Crystals of space group I4/mmm: calculated maximum atomic spin moments

This table collects r2SCAN results for the maximum atomic spin moments of 8 crystals of space group I4/mmm. I performed the calculations with VASP 6.6.1. For the crystal structures, I relied on a prior relaxation performed with PBEsol. The mean atomic mass is taken from the formula of each crystal and does not come from the computations.

| crystal | max. spin moment of an atom (μB) | mean atomic mass (u) |
|---|---|---|
| Ti2Co | 1.115 | 51.56 |
| Nd2CuO4 | 2.585 | 59.43 |
| ZrFe2Ge2 | 2.458 | 69.63 |
| Gd2SO2 | 6.753 | 75.71 |
| CeGa2Ni2 | 0.840 | 79.39 |
| Gd2SeO2 | 6.754 | 85.09 |
| Gd2TeO2 | 6.753 | 94.82 |
| AlCo3Pb2 | 0.998 | 103.03 |

I find no clear relation between the maximum atomic spin moment and the mean atomic mass in this set.